For 7 films with (001) faces, the density of states near the Fermi level and work function given here were computed with AM05, using SIESTA 5.4.2. All structures were first relaxed with PBEsol, and the properties were then calculated on those geometries.

```
crystal          crystal structure                    film  DOS within 0.2 eV of the Fermi level (states/eV per atom)  work function (eV)
Sr2VO4(001)                 I4/mmm                  18.8 Å                                                        0.3               1.199
NiSi(001)                     Pnma                  11.0 Å                                                        0.4               4.247
Pt4Si2GePb(001)                  –  7 Å, Pb at the surface                                                        0.4               4.177
W2C(001)                      Pbcn                   7.8 Å                                                        0.6               3.443
VPt4Si2Ge(001)                   –   7 Å, V at the surface                                                        0.6               4.353
TiCr2S4(001)                  C2/m                   5.3 Å                                                        0.8               4.742
Rh3Te4(001)                   C2/m                   5.9 Å                                                        0.9               4.675
```

There is a broad tendency for the work function to follow the density of states near the Fermi level, so that a higher density of states near the Fermi level mostly comes with a larger work function. Not every pair follows it, however. For W2C(001) the density of states near the Fermi level is 0.6 states/eV per atom and for NiSi(001) it is 0.4 states/eV per atom, so W2C(001) has the higher density of states near the Fermi level, but its work function of 3.443 eV is smaller than the 4.247 eV found for NiSi(001). At 0.9 states/eV per atom, the density of states near the Fermi level of Rh3Te4(001) is the highest listed, whereas that of Sr2VO4(001), at 0.3 states/eV per atom, is the lowest.